# Table of static permittivity, maximum zone-centre phonon frequency without LO shift and refractive index across crystals that contain scandium

For 7 crystals that contain scandium we calculated the static permittivity, maximum zone-centre phonon frequency without LO shift and refractive index with r2SCAN+D3(BJ)-ATM, using the unnamed code. The results are collected in the table below. The mean atomic mass follows from the formula, so it does not depend on the method used.

| crystal | structure | static relative permittivity | max. phonon at Γ, no LO shift (cm⁻¹) | long-wavelength refractive index | mean atomic mass (u) |
|---|---|---|---|---|---|
| Sc4AlN5 | C2/m | 44 | 677 | 2.96 | 27.68 |
| YScV2O8 | I-4 | 20 | 845 | 2.25 | 30.31 |
| CuScO2 | P6_3/mmc | 12 | 752 | 2.35 | 35.12 |
| Sc4InN5 | C2/m | 41 | 615 | 2.94 | 36.47 |
| Sc3InN4 | Pmm2 | 22 | 616 | 2.59 | 38.21 |
| Sr2ScNbO6 | Fm-3m | 106 | 868 | 2.12 | 40.91 |
| ScAuO2 | P6_3/mmc | 13 | 700 | 2.58 | 68.48 |

The table shows an inverse tendency between maximum zone-centre phonon frequency without LO shift and refractive index. A higher maximum zone-centre phonon frequency without LO shift mostly comes with a lower refractive index. When Sc4AlN5 and Sc4InN5 are compared, the tendency is reversed: Sc4AlN5 has the higher maximum zone-centre phonon frequency without LO shift, 677 cm⁻¹ against 615 cm⁻¹, yet its refractive index is higher, 2.96 against 2.94. Averaged over the 4 crystals that contain oxygen, the maximum zone-centre phonon frequency without LO shift is 791 cm⁻¹, compared with 636 cm⁻¹ for the remaining crystals. The highest maximum zone-centre phonon frequency without LO shift in the table belongs to Sr2ScNbO6, and the lowest maximum zone-centre phonon frequency without LO shift belongs to Sc4InN5.